**Crystals that contain calcium: formation energy and band gap**

For 10 crystals that contain calcium, formation energy and band gap were computed with Quantum ESPRESSO at the PBEsol level and are collected below.

| crystal | structure | formation energy (eV/atom) | band gap (eV) |
|---|---|---|---|
| CaMgCo4S8 | F-43m | -0.7415 | 0.70 |
| CaMgS2 | Imma | -1.8177 | 2.26 |
| CaAgAs | P6_3/mmc | -0.7592 | 0.00 |
| CaLiAlCu | F-43m | -0.0087 | 0.00 |
| Ca2ZrHfO6 | P4/mmm | -3.2648 | 3.44 |
| SrCaTa2O6 | Amm2 | -2.8861 | 0.00 |
| SrCaW2Se6 | P4/mmm | -0.5250 | 0.00 |
| SrCa6Sn | P4/mmm | -0.1862 | 0.00 |
| CaCdGe | P-62m | -0.5387 | 0.00 |
| Ca2SnO4 | I4/mmm | -2.4340 | 2.93 |

- A higher formation energy mostly goes with a smaller band gap, though not in every case.
- An exception is CaMgCo4S8, whose formation energy of -0.7415 eV/atom exceeds that of SrCaTa2O6 (-2.8861 eV/atom), yet whose band gap (0.70 eV) is larger than that of SrCaTa2O6 (0.00 eV).
- Across the set, formation energy spans -3.2648 eV/atom (Ca2ZrHfO6) to -0.0087 eV/atom (CaLiAlCu).